### Current results on degree of spin polarisation near the Fermi level, density of states near the Fermi level, net spin moment per atom and Fermi velocity for crystals that contain cobalt

Below are the degree of spin polarisation near the Fermi level, density of states near the Fermi level, net spin moment per atom and Fermi velocity for 9 crystals that contain cobalt. I obtained every value from LAK calculations run in VASP. All structures were relaxed beforehand with PBEsol, and I kept them fixed for the calculations reported here.

\begin{tabular}{lrrrr}
\hline
crystal & degree of spin polarisation (\%) & DOS within 0.2 eV of the Fermi level (states/eV per atom) & net moment per atom (μB) & mean Fermi velocity (×10⁵ m/s) \\
\hline
FeCo2Ni (P3m1) & 54.61 & 0.483 & 1.7 & 4.33 \\
Co3Rh (R-3m) & 66.43 & 0.817 & 1.6 & 4.12 \\
FeCoNi2 (R-3m) & 72.36 & 0.849 & 1.5 & 3.69 \\
CoPt (CsCl type) & 73.16 & 0.728 & 1.2 & 5.03 \\
AlCo2Ru (Heusler) & 52.08 & 0.211 & 1.2 & 8.77 \\
CoAg (WC type) & 40.91 & 0.388 & 0.9 & 6.23 \\
AlCo (R-3m) & 42.74 & 0.495 & 0.7 & 4.72 \\
AlCoNiRh (I-4m2) & 59.63 & 0.636 & 0.7 & 3.58 \\
Ca2CoAg (P4/mmm) & 64.67 & 0.645 & 0.1 & 2.56 \\
\hline
\end{tabular}

CoPt comes out with the highest degree of spin polarisation near the Fermi level in the table, 73.16 %, while the lowest degree of spin polarisation near the Fermi level, 40.91 %, belongs to CoAg. Broadly, a crystal with a higher degree of spin polarisation near the Fermi level also has a higher density of states near the Fermi level in these results. The trend fails for FeCo2Ni and AlCo. FeCo2Ni leads in degree of spin polarisation near the Fermi level, 54.61 % to 42.74 %, and yet its density of states near the Fermi level of 0.483 states/eV per atom is lower than the 0.495 states/eV per atom of AlCo. The 3 crystals that contain aluminium have a mean degree of spin polarisation near the Fermi level of 51.48 %, while the others average 62.02 %.